We calculated the Young's modulus and maximum zone-centre phonon frequency without LO shift of 13 crystals that contain indium with PBEsol, using ABINIT, and collected the results in the table below. The mean atomic mass is not a calculated result. It follows directly from the formula.

```
crystal            Young's modulus (GPa)  mean atomic mass (u)  max. phonon at Γ, no LO shift (cm⁻¹)
ZnIn2 (fluorite)                   36.46                 98.34                                138.56
CaIn2Te4 (I-4)                     15.37                111.45                                179.73
Ga3InSb4 (P-4m2)                   65.80                101.38                                214.46
ScInN2 (P4/mmm)                   299.96                 46.95                                509.57
In2BP3 (I-4m2)                    105.30                 55.56                                603.30
ScAlIn2N4 (R-3m)                  295.53                 44.70                                634.35
ScAlIn2N4 (Cmmm)                  295.85                 44.70                                648.14
Sc2AlInN4 (C2/m)                  324.15                 35.97                                651.40
ScGa2InO6 (P-3m1)                 212.16                 39.52                                668.38
InBAsP (Pmn2_1)                   137.70                 57.88                                684.98
AlInO3 (R-3c)                     211.34                 37.96                                703.33
AlGaIn2O6 (P-6m2)                 217.89                 42.23                                720.02
InBN2 (P-4m2)                     291.39                 38.41                                879.68
```

Broadly speaking, the crystals whose mean atomic mass is higher are the ones whose Young's modulus is lower. The trend does not hold for ScInN2 and AlInO3. The mean atomic mass is 46.95 u for ScInN2 and 37.96 u for AlInO3, while the Young's modulus is 299.96 GPa for ScInN2, which is higher than the 211.34 GPa of AlInO3. Of all the crystals listed, Sc2AlInN4 has the highest Young's modulus at 324.15 GPa, while CaIn2Te4 has the lowest at 15.37 GPa. On average, the Young's modulus is 301.38 GPa for the 5 crystals that contain nitrogen and 125.25 GPa for all others.